The table collects the calculated outward shift of the neighbours and defect formation energy of 12 point defects in crystals that contain magnesium, obtained with MACE-MPA-0 as implemented in MACE 0.3.16.

```
crystal     crystal structure                                                                              defect  mean outward shift of neighbours (Å)  defect formation energy (eV)
Mg2Zn3S5                  R3m                                   Zn-on-Mg antisite (site 1 of 2), cell of 30 atoms                                -0.071                           1.2
Mg4Si3SnN8                P-4                                          N vacancy (next to 1 Si), cell of 31 atoms                                 0.137                           2.6
MgZnO2                   R-3m       Zn-on-Mg antisite, +2.4% biaxial strain in the (0001) plane, cell of 28 atoms                                 0.028                           2.8
MgZn2CdO4                  Pm                                                 Cd-on-Mg antisite, cell of 32 atoms                                 0.197                           3.2
Mg2ZnO3                  Immm  O vacancy (site 2 of 2), +1.5% biaxial strain in the (001) plane, cell of 29 atoms                                -0.049                           5.9
Mg5Zn2O7                 C2/m                                 O vacancy (next to 4 Mg and 2 Zn), cell of 55 atoms                                -0.035                           5.9
Mg3ZnO4                 P-6m2                                          Mg vacancy (site 1 of 2), cell of 31 atoms                                 0.157                           6.5
MgSnN2                   P3m1                Mg vacancy, −2% biaxial strain in the (0001) plane, cell of 35 atoms                                 0.009                           6.7
MgZn2O3                 I-4m2               Mg vacancy, −2.4% biaxial strain in the (001) plane, cell of 29 atoms                                 0.152                           6.7
MgGeN2                   P3m1                                                        Mg vacancy, cell of 35 atoms                                -0.022                           6.8
MgSiO3                    R32                                                        Mg vacancy, cell of 39 atoms                                 0.069                           6.8
MgO                    I4/mmm               Mg vacancy, −1.2% biaxial strain in the (001) plane, cell of 31 atoms                                 0.096                           6.9
```

The largest outward shift of the neighbours in the table is found for the Cd-on-Mg antisite in MgZn2CdO4 (0.197 Å), and the smallest outward shift of the neighbours for the Zn-on-Mg antisite in Mg2Zn3S5 (-0.071 Å). When the crystals are compared by defect formation energy, no consistent pattern in the outward shift of the neighbours emerges. Nearly matching defect formation energies (6.7 eV and 6.8 eV) are found for the Mg vacancy in MgZn2O3 and the Mg vacancy in MgGeN2, yet their outward shifts of the neighbours of 0.152 Å and -0.022 Å are clearly distinct.